# Crystals that contain sulfur: minimum direct gaps

In this experiment 10 crystals that contain sulfur were calculated with r2SCAN+rVV10 in VASP, and their minimum direct gaps are set out below. Geometries were taken from a prior relaxation with r2SCAN+D3(BJ). Mean atomic masses were obtained from the formulae rather than computed.

```
crystal     structure  minimum direct gap (eV)  mean atomic mass (u)
H13C14S2N2        P-1                    0.916                  8.82
SnS2         P6_3/mmc                    0.569                 60.94
NbGaSe2S2          Pm                    0.174                 64.12
ZrSeS            P2/m                    0.964                 67.42
Sb2S3            Pnma                    1.557                 67.94
WMoS4            Pmmn                    1.668                 68.01
As2TeS2        I4_1md                    1.660                 68.31
Mo4Se7S          P3m1                    1.012                 80.72
In2SeS             Pm                    1.059                 85.17
Sb2TeS2        I4_1md                    1.672                 87.05
```

Of the crystals in the table, Sb2TeS2 has the largest minimum direct gap, at 1.672 eV, and NbGaSe2S2 the smallest, at 0.174 eV. Sorting the table by mean atomic mass shows the minimum direct gap increasing for the most part. The tendency fails for In2SeS relative to WMoS4: the mean atomic mass is higher for In2SeS (85.17 u, as against 68.01 u), whereas the minimum direct gap is smaller (1.059 eV, as against 1.668 eV). For the 4 crystals that contain selenium, the mean minimum direct gap comes to 0.802 eV. The remaining crystals average 1.340 eV. For ZrSeS and As2TeS2 the mean atomic mass is nearly equal (67.42 u, 68.31 u), while the minimum direct gap differs markedly (0.964 eV, 1.660 eV).